Computed minimum optical phonon frequency and lattice parameter c of crystals of the NiAs type

Listed below are 12 crystals of the NiAs type together with their minimum optical phonon frequency and lattice parameter c. These quantities were computed with LDA, and the calculations were run in VASP 6.6.1.

| crystal | min. optical phonon at Γ (cm⁻¹) | c (Å) |
|---|---|---|
| BaS | 53.6 | 7.61 |
| AuSn | 54.3 | 5.50 |
| PdTe | 79.4 | 5.57 |
| CoS | 94.0 | 4.98 |
| NiTe | 104.9 | 5.14 |
| TaS | 108.9 | 6.63 |
| PdSn | 113.0 | 5.46 |
| ZrTe | 131.3 | 7.81 |
| NiSn | 141.3 | 4.98 |
| RhSn | 149.6 | 5.66 |
| ZrSe | 173.3 | 7.33 |
| TiS | 263.2 | 6.36 |

BaS and AuSn have nearly the same minimum optical phonon frequency, 53.6 cm⁻¹ and 54.3 cm⁻¹, yet their lattice parameters c differ clearly, at 7.61 Å and 5.50 Å. The lattice parameter c does not follow the minimum optical phonon frequency in any recognizable way across the crystals listed. On average, the lattice parameter c is 5.40 Å for the 4 crystals that contain tin and 6.43 Å for the others.